# Maximum gap near the Fermi level and distance to the site's neighbours calculated for point defects in crystals that contain sulfur

This table reports the maximum gap near the Fermi level and distance to the site's neighbours of 16 point defects in crystals that contain sulfur, calculated with PBEsol using VASP.

| crystal | crystal structure | defect | max. gap near the Fermi level (eV) | mean distance to neighbours (Å) |
|---|---|---|---|---|
| MgZn3S4 | Pm | Cl-doped, cell of 32 atoms | 2.2 | 2.5722 |
| ZnS | I-4m2 | 25% P, −1% biaxial strain in the (001) plane | 2.0 | 2.2992 |
| InS | – | I-doped, sheet, cell of 36 atoms | 1.7 | 2.9689 |
| CaS | rock salt | 6.25% P | 1.7 | 2.8517 |
| Mg2Zn4Se3S3 | P3m1 | Cu-doped, cell of 36 atoms | 1.4 | 2.3340 |
| Zn2SeS | P3m1 | In-doped, cell of 36 atoms | 1.3 | 2.6223 |
| As2Se2S | – | 16.7% P, sheet | 0.8 | 2.3453 |
| MgHgS2 | R3m | Ga-doped, +1.5% biaxial strain in the (0001) plane, cell of 28 atoms | 0.7 | 2.3138 |
| Zn2Cd2SeS3 | Pm | 8.33% Sb | 0.6 | 2.6274 |
| Cd4Se3S | P-43m | Al-doped, cell of 32 atoms | 0.6 | 2.4009 |
| BeS2 | Cccm | 12.5% Lu, +4.5% biaxial strain in the (001) plane | 0.6 | 2.5406 |
| LiAgP2S6 | C2 | 8.33% As | 0.6 | 2.2029 |
| Cs2S3 | Cmc2_1 | 16.7% As | 0.6 | 2.1901 |
| Cd2SeS | P3m1 | 25% Cl | 0.5 | 2.7547 |
| Rb2SI3Br3 | R3m | 12.5% Sr | 0.5 | 3.6414 |
| ZnCu2GeS4 | I-42m | In-doped, cell of 40 atoms | 0.5 | 2.4510 |

The smallest distance to the site's neighbours is found for Cs2S3 with 16.7% As (2.1901 Å), the largest distance to the site's neighbours for Rb2SI3Br3 with 12.5% Sr (3.6414 Å). Within this set, the maximum gap near the Fermi level does not follow the distance to the site's neighbours in any obvious way. Despite nearly equal distance to the site's neighbours (2.5722 Å for Cl-doped MgZn3S4, 2.6223 Å for In-doped Zn2SeS), these two crystals differ clearly in maximum gap near the Fermi level (2.2 eV and 1.3 eV).